I ran PBE+U calculations in VASP for 10 crystals of space group I4_1/a and collected their maximum atomic spin moment and lattice parameter a in the table below.

```
crystal	max. spin moment of an atom (μB)	a (Å)
BiVO4	0.00	5.19
La2V2O7	1.05	7.40
ZnNi2O4	1.27	5.94
V2ZnO4	1.90	6.09
MgV2O4	1.90	6.10
CdCoF4	2.79	5.31
LuMn2O4	3.50	5.66
ScFe2O4	3.91	5.54
MnPbF4	4.67	5.70
EuZnBr4	6.74	6.93
```

Of all entries, La2V2O7 comes out with the largest lattice parameter a (7.40 Å). The smallest lattice parameter a is that of BiVO4, at 5.19 Å. The lattice parameter a and the maximum atomic spin moment do not appear to be related in any clear way here.